The table lists the minimum direct gap and ionisation energy of 12 films with (11-20) faces, all calculated with PBE in GPAW. The crystal structures had been relaxed with PBEsol before these calculations.

| crystal | crystal structure | film | minimum direct gap (eV) | ionisation energy (eV) |
|---|---|---|---|---|
| BeO(11-20) | wurtzite | 8.1 Å | 6.724 | 7.1 |
| BN(11-20) | wurtzite | 7.6 Å | 4.245 | 6.6 |
| Al2PN(11-20) | R3m | 3.4 Å | 2.845 | 5.9 |
| Mg4TeSeS2(11-20) | P3m1 | 10.5 Å | 2.294 | 5.7 |
| Al2GaInP4(11-20) | P3m1 | 9.8 Å | 1.735 | 5.4 |
| Al2InP3(11-20) | P3m1 | 7.9 Å | 1.575 | 5.5 |
| InAlSb2(11-20) | R3m | 4.5 Å | 1.490 | 4.8 |
| Hg2SeS(11-20) | P3m1 | 8.5 Å | 0.949 | 5.5 |
| InBP2(11-20) | P3m1 | 3.6 Å | 0.869 | 5.3 |
| LiSbTe2(11-20) | P-3m1 | 8.5 Å | 0.657 | 4.7 |
| InN(11-20) | wurtzite | 5.3 Å | 0.406 | 5.2 |
| Al2CO(11-20) | R3m | 6.5 Å | 0.367 | 5.0 |

Crystals with a larger minimum direct gap mostly have a higher ionisation energy as well. InAlSb2(11-20) and InBP2(11-20) go against the tendency. With 1.490 eV against 0.869 eV, the minimum direct gap of InAlSb2(11-20) is larger, while its ionisation energy, 4.8 eV, is lower than that of InBP2(11-20), 5.3 eV.